Below are 15 crystals of space group P4/mmm. For each, volume per atom, Fermi velocity and maximum zone-centre phonon frequency without LO shift were calculated with RPBE, using SIESTA 5.4.2.

\begin{tabular}{lrrr}
\hline
crystal & volume per atom (Å³) & mean Fermi velocity (×10⁵ m/s) & max. phonon at Γ, no LO shift (cm⁻¹) \\
\hline
GaInTe2 & 30.3 & 7.4 & 121 \\
TaRu & 16.3 & 4.7 & 144 \\
IrW & 15.3 & 7.8 & 146 \\
NbRu & 16.3 & 4.3 & 148 \\
RhW & 15.1 & 7.2 & 178 \\
RuW & 15.3 & 5.8 & 203 \\
RuMo & 15.1 & 5.8 & 203 \\
NiPtRu2 & 13.9 & 2.8 & 208 \\
Al2Ir & 17.6 & 8.6 & 360 \\
Al2CoRh & 12.9 & 3.6 & 364 \\
NbMoN2 & 10.7 & 5.3 & 419 \\
WSi2 & 16.4 & 3.6 & 481 \\
FeSi2 & 12.7 & 2.3 & 539 \\
TaNbC2 & 11.4 & 8.5 & 589 \\
HfNbC2 & 12.1 & 7.0 & 603 \\
\hline
\end{tabular}

The maximum zone-centre phonon frequency without LO shift is highest for HfNbC2 (603 cm⁻¹) and lowest for GaInTe2 (121 cm⁻¹). Sorted by volume per atom, the crystals show a mostly falling maximum zone-centre phonon frequency without LO shift. A crystal with a larger volume per atom usually has a lower maximum zone-centre phonon frequency without LO shift. WSi2 does not follow this. Its volume per atom is larger than that of RhW, 16.4 Å³ against 15.1 Å³. Yet its maximum zone-centre phonon frequency without LO shift is higher: 481 cm⁻¹ against 178 cm⁻¹. NbRu and WSi2 have nearly the same volume per atom, 16.3 Å³ and 16.4 Å³. Their maximum zone-centre phonon frequency without LO shift differs clearly: 148 cm⁻¹ against 481 cm⁻¹.